We calculated the formation energy and minimum direct gap of 8 crystals of space group Cmcm using r2SCAN as implemented in GPAW, and the results are collected in the following table.

| crystal | formation energy (eV/atom) | minimum direct gap (eV) |
|---|---|---|
| MgTi2O5 | -3.2567 | 3.30 |
| Al2SiO5 | -3.0421 | 6.65 |
| CsNaCl2 | -2.1567 | 5.49 |
| CsCu2Cl3 | -1.1659 | 2.30 |
| CsAg2Cl3 | -1.1632 | 2.81 |
| CsAuSe | -0.8919 | 2.31 |
| CsAuO | -0.8772 | 1.98 |
| CsAu2Cl3 | -0.8338 | 2.26 |

- Of all entries, CsAu2Cl3 shows the highest formation energy, -0.8338 eV/atom, and MgTi2O5 the lowest, -3.2567 eV/atom.
- A lower formation energy is mostly found in crystals whose minimum direct gap is larger.
- Not all pairs follow the trend. For Al2SiO5, the minimum direct gap is larger than for MgTi2O5 (6.65 eV against 3.30 eV), while the formation energy of Al2SiO5 (-3.0421 eV/atom) is higher than that of MgTi2O5 (-3.2567 eV/atom).
- Replacing one element by its heavier group neighbour raises the formation energy at each step of the series CsCu2Cl3 -1.1659 eV/atom, CsAg2Cl3 -1.1632 eV/atom, CsAu2Cl3 -0.8338 eV/atom.
- A mean formation energy of -0.8676 eV/atom is found for the 3 crystals that contain gold, against -2.1569 eV/atom for the remaining crystals.